This table holds calculated volume per atom, density of states near the Fermi level and formation energy of 9 crystals that contain germanium. Method: optB88-vdW, program: CP2K.

| crystal | volume per atom (Å³) | DOS within 0.2 eV of the Fermi level (states/eV per atom) | formation energy (eV/atom) |
|---|---|---|---|
| In2GeSnTe5 (R3m) | 32.6 | 0.31 | −0.2396 |
| Si4Ge3Sn (P3m1) | 23.5 | 0.06 | 0.1026 |
| Hf2SiGe (C2/m) | 18.6 | 0.41 | −0.4214 |
| Zr3TaSi2Ge2 (Pm) | 17.9 | 0.44 | −0.5850 |
| PdIrGe2 (Pmc2_1) | 16.7 | 0.19 | −0.2893 |
| Ti3TaSi3Ge (Pm) | 15.6 | 0.61 | −0.3423 |
| Si3GeSn2C4 (R3m) | 15.2 | 0.18 | 0.2980 |
| TaWSi3Ge (Cm) | 14.9 | 0.25 | −0.0800 |
| Si4GeC3 (P-43m) | 12.9 | 0.10 | 0.1917 |

- The highest density of states near the Fermi level belongs to Ti3TaSi3Ge (0.61 states/eV per atom), the lowest to Si4Ge3Sn (0.06 states/eV per atom).
- A lower density of states near the Fermi level is mostly found in crystals whose formation energy is higher.
- Si3GeSn2C4 does not fit this trend. Its formation energy is higher than that of Si4Ge3Sn (0.2980 eV/atom against 0.1026 eV/atom), yet its density of states near the Fermi level is higher (0.18 states/eV per atom against 0.06 states/eV per atom).
- Mean density of states near the Fermi level: 0.43 states/eV per atom for the 3 crystals that contain tantalum, 0.21 states/eV per atom for the rest.